Crystals that contain selenium: mean nearest-neighbour distance and effective electron mass

The following table presents calculated values of the mean nearest-neighbour distance and effective electron mass for 9 crystals that contain selenium. The calculations were performed in the unnamed plane-wave code with PBE+D3(BJ). The mean atomic mass listed in the table is not a result of the calculations but follows directly from the chemical formula.

```
crystal	structure	mean nearest-neighbour distance (Å)	mean atomic mass (u)	electron mass (mₑ)
W2Mo2TeSe7	P3m1	2.547	103.33	0.683
Al6Ga2Te2Se3S3	P3m1	2.454	55.60	0.566
As4Se2S2BrCl3	Pm	2.490	59.00	0.394
As4Se2S2Br3Cl	Pm	2.509	66.41	0.348
AlGa2In3Se6	Cm	2.568	82.06	0.199
Al5GaIn6Se6S6	P31m	2.489	64.99	0.196
Bi2TeSeS	R3m	2.894	131.32	0.144
GaInSe2	P6_3mc	2.570	85.62	0.081
Ga3InTeSe3	P3m1	2.542	86.06	0.080
```

In most cases, a higher mean atomic mass is accompanied by a larger mean nearest-neighbour distance. W2Mo2TeSe7 departs from this tendency: its mean atomic mass is higher than that of GaInSe2 (103.33 u against 85.62 u), yet its mean nearest-neighbour distance is smaller (2.547 Å against 2.570 Å). The mean nearest-neighbour distance ranges from 2.454 Å for Al6Ga2Te2Se3S3 to 2.894 Å for Bi2TeSeS.